The table lists the surface energy, mean nearest-neighbour distance, band gap and ionisation energy of 6 films that contain niobium, calculated with LDA in VASP.

```json
[
  {"crystal": "LiNbO3(0001)", "crystal structure": "R-3", "film": "18.5 Å", "surface energy (J/m²)": 0.4, "mean nearest-neighbour distance (Å)": 1.91, "band gap (eV)": 4.0, "ionisation energy (eV)": 7.0},
  {"crystal": "NaNbO3(11-20)", "crystal structure": "R3c", "film": "8.1 Å", "surface energy (J/m²)": 1.3, "mean nearest-neighbour distance (Å)": 1.93, "band gap (eV)": 2.8, "ionisation energy (eV)": 7.5},
  {"crystal": "TaNbO5(100)", "crystal structure": "Pmn2_1", "film": "9.5 Å", "surface energy (J/m²)": 0.9, "mean nearest-neighbour distance (Å)": 1.89, "band gap (eV)": 2.0, "ionisation energy (eV)": 6.4},
  {"crystal": "NbAlO4(010)", "crystal structure": "Cmmm", "film": "12.9 Å", "surface energy (J/m²)": 0.6, "mean nearest-neighbour distance (Å)": 1.89, "band gap (eV)": 1.5, "ionisation energy (eV)": 7.3},
  {"crystal": "Nb2O5(010)", "crystal structure": "Pmmn", "film": "19.3 Å", "surface energy (J/m²)": 0.9, "mean nearest-neighbour distance (Å)": 1.87, "band gap (eV)": 0.9, "ionisation energy (eV)": 6.0},
  {"crystal": "Li2TaNbN4(010)", "crystal structure": "C2/m", "film": "7.6 Å", "surface energy (J/m²)": 2.4, "mean nearest-neighbour distance (Å)": 2.01, "band gap (eV)": 0.5, "ionisation energy (eV)": 4.6}
]
```

The largest band gap in the table belonged to LiNbO3(0001) (4.0 eV), the smallest to Li2TaNbN4(010) (0.5 eV). Crystals with a larger band gap mostly had a higher ionisation energy as well. LiNbO3(0001) (band gap 4.0 eV, ionisation energy 7.0 eV) and NaNbO3(11-20) (band gap 2.8 eV, ionisation energy 7.5 eV) did not fit: the crystal with the larger band gap had the lower ionisation energy.